**Calculated defect formation energy and maximum shift of a host atom of point defects in crystals that contain gallium**

For each of 8 point defects in crystals that contain gallium, we calculated the defect formation energy and maximum shift of a host atom with SevenNet-0, using SevenNet, and the results are collected in the table below.

```
crystal	crystal structure	defect	defect formation energy (eV)	max. shift of a host atom (Å)
Ga2SbAs	R3m	Ga interstitial, cell of 29 atoms	1.4	0.12
Ga3InO6	R3	In interstitial, cell of 41 atoms	5.5	2.32
ScGa2InO6	R3	Sc interstitial, cell of 41 atoms	0.1	0.55
GaSb	I-4m2	Sb-on-Ga antisite, cell of 32 atoms	0.1	0.38
GaAlN2	Cm	N vacancy (site 3 of 6), cell of 23 atoms	5.9	0.29
GaIn3N4	P-43m	Ga vacancy, cell of 31 atoms	7.3	0.35
MnGa4	Im-3m	Ga interstitial, cell of 31 atoms	0.5	0.29
ScZn3GaO6	R3m	O vacancy (site 1 of 6), cell of 32 atoms	4.6	0.16
```

The In interstitial in Ga3InO6 stands out with the largest maximum shift of a host atom in the table (2.32 Å), while the smallest maximum shift of a host atom belongs to the Ga interstitial in Ga2SbAs (0.12 Å). We looked for a connection between maximum shift of a host atom and defect formation energy in these data but found none that is clear. Taking the mean maximum shift of a host atom of the 3 crystals that contain indium gives 1.07 Å, and the same mean for all the others gives 0.25 Å. All defects considered here are neutral, and their energies refer to atoms exchanged with the pure elements.